## Films with (010) faces: minimum direct gap, ionisation energy and electron affinity

Below are 10 films with (010) faces with their minimum direct gap, ionisation energy and electron affinity. The values come from BLYP calculations in SIESTA 5.4.2. All structures were first relaxed using PBEsol.

| crystal | crystal structure | film | minimum direct gap (eV) | ionisation energy (eV) | electron affinity (eV) |
|---|---|---|---|---|---|
| Sc2AlInN4(010) | Cm | 7.8 Å | 0.51 | 3.5 | 3.01 |
| Sc3AlN4(010) | C2/m | 7.7 Å | 0.60 | 2.9 | 2.29 |
| Ta2WMoN4(010) | Cm | 6.1 Å | 0.22 | 3.4 | 3.20 |
| ScAlN2(010) | C2/m | 4.5 Å | 0.51 | 3.3 | 2.89 |
| ZrTiPb2O6(010) | Amm2 | 12.0 Å | 2.51 | 5.1 | 2.59 |
| ZrHfO4(010) | Pmmn | 7.1 Å | 3.54 | 5.5 | 2.05 |
| Ga3SbAs2(010) | Cc | 3.6 Å | 1.80 | 4.7 | 3.18 |
| YTaO4(010) | P2/c | 5.4 Å | 4.69 | 7.3 | 2.60 |
| TaNO(010) | P2_1/c | 10.1 Å | 0.72 | 2.8 | 2.10 |
| GeSnO4(010) | Cmmm | 9.8 Å | 0.87 | 6.9 | 6.04 |

The largest minimum direct gap belongs to YTaO4(010) (4.69 eV) and the smallest to Ta2WMoN4(010) (0.22 eV). There is a general tendency for the ionisation energy to increase with the minimum direct gap. Compare TaNO(010) with Ta2WMoN4(010): the minimum direct gap is 0.72 eV and 0.22 eV respectively, so TaNO(010) has the larger minimum direct gap, yet its ionisation energy is lower (2.8 eV against 3.4 eV).